Here are Debye temperature and Young's modulus for 9 crystals of space group P2/c. None of these are measured. They were calculated with PET-OMAD-S in UPET 0.3.1.

| crystal | elastic Debye temperature (K) | Young's modulus (GPa) |
|---|---|---|
| CsKPtC2 | 212 | 46.43 |
| SiGeSn2 | 213 | 50.49 |
| YTaSe4 | 214 | 61.71 |
| YTaS4 | 290 | 80.07 |
| SrCaSi4 | 410 | 91.93 |
| ScNbO4 | 524 | 162.38 |
| NbInO4 | 458 | 164.50 |
| YTaO4 | 441 | 183.71 |
| NbGaO4 | 536 | 196.32 |

Crystals with a higher Young's modulus mostly have a higher Debye temperature as well. The tendency does not hold for YTaO4 and ScNbO4. The Young's modulus is 183.71 GPa for YTaO4 and 162.38 GPa for ScNbO4. The Debye temperature is 441 K for YTaO4 and 524 K for ScNbO4, so lower for YTaO4. Consider YTaO4 183.71 GPa, YTaS4 80.07 GPa, YTaSe4 61.71 GPa. Here the Young's modulus decreases with each step down the group.